### Sheets that contain vanadium: net spin moment per atom, mean nearest-neighbour distance and energy above the bulk

This table holds net spin moment per atom, mean nearest-neighbour distance and energy above the bulk for 9 sheets that contain vanadium, all calculated in GPAW 26.7.0 at the PBE+D3(BJ) level.

| crystal | form | net moment per atom (μB) | mean nearest-neighbour distance (Å) | energy above the bulk (J/m²) |
|---|---|---|---|---|
| VAlSe2S2 | single layer | 0.058 | 2.380 | 0.46 |
| Hf2VS6 | single layer | 0.111 | 2.458 | 0.44 |
| VSnS4 | single layer | 0.127 | 2.419 | 0.44 |
| VPtTe2Se2 | 2 layers | 0.141 | 2.518 | 0.68 |
| V2WMoO10 | single layer | 0.143 | 1.719 | 0.61 |
| VSe2 | 2 layers | 0.152 | 2.473 | 0.62 |
| ZrVSe2S2 | single layer | 0.181 | 2.464 | 0.53 |
| NbVSe4 | single layer | 0.201 | 2.523 | 0.60 |
| VTeSe | 4 layers | 0.296 | 2.549 | 0.60 |

In most pairs of crystals, the one with the larger net spin moment per atom also has the larger mean nearest-neighbour distance. Compare V2WMoO10 and Hf2VS6: net spin moment per atom is 0.143 μB and 0.111 μB, mean nearest-neighbour distance is 1.719 Å and 2.458 Å. So V2WMoO10 has the larger net spin moment per atom but the smaller mean nearest-neighbour distance.